Mean nearest-neighbour distances across a set of crystals that contain chromium

For this exercise we calculated the mean nearest-neighbour distances of 15 crystals that contain chromium with r2SCAN+rVV10, using VASP, and collected the results in the table. No calculation is behind the mean atomic mass. The formula of each crystal determines it.

| crystal | mean nearest-neighbour distance (Å) | mean atomic mass (u) |
|---|---|---|
| CrF6 (R-3) | 1.739 | 24 |
| VCrO3 (R3c) | 1.967 | 30 |
| CrMoCN (P3m1) | 2.078 | 43 |
| CrMoN2 (Pmm2) | 2.088 | 44 |
| NaCrO2 (C2/m) | 2.089 | 27 |
| CrPS4 (C2/m) | 2.099 | 35 |
| CrAgP2Se6 (C2) | 2.302 | 70 |
| CrSiSe3 (R-3) | 2.338 | 63 |
| Cr2SeI2O (Pmm2) | 2.404 | 75 |
| Cr2Al (I4/mmm) | 2.432 | 44 |
| CrSi2 (I4/mmm) | 2.444 | 36 |
| VCr (CsCl type) | 2.502 | 51 |
| V3Cr (Fm-3m) | 2.538 | 51 |
| ZrCr2 (cubic Laves) | 2.647 | 65 |
| CrSb2 (Pnn2) | 2.720 | 99 |

The mean nearest-neighbour distance is largest for CrSb2, at 2.720 Å, and smallest for CrF6, at 1.739 Å. In most cases, the crystal with the higher mean atomic mass also has the larger mean nearest-neighbour distance. The tendency does not hold for CrAgP2Se6 and CrSi2. The mean atomic mass of CrAgP2Se6 is higher, 70 u against 36 u, but its mean nearest-neighbour distance, 2.302 Å, is smaller than that of CrSi2, 2.444 Å. Another case that goes against the trend involves Cr2SeI2O and V3Cr. Although the mean atomic mass of Cr2SeI2O (75 u) is higher than that of V3Cr (51 u), the mean nearest-neighbour distance of Cr2SeI2O (2.404 Å) is smaller than that of V3Cr (2.538 Å).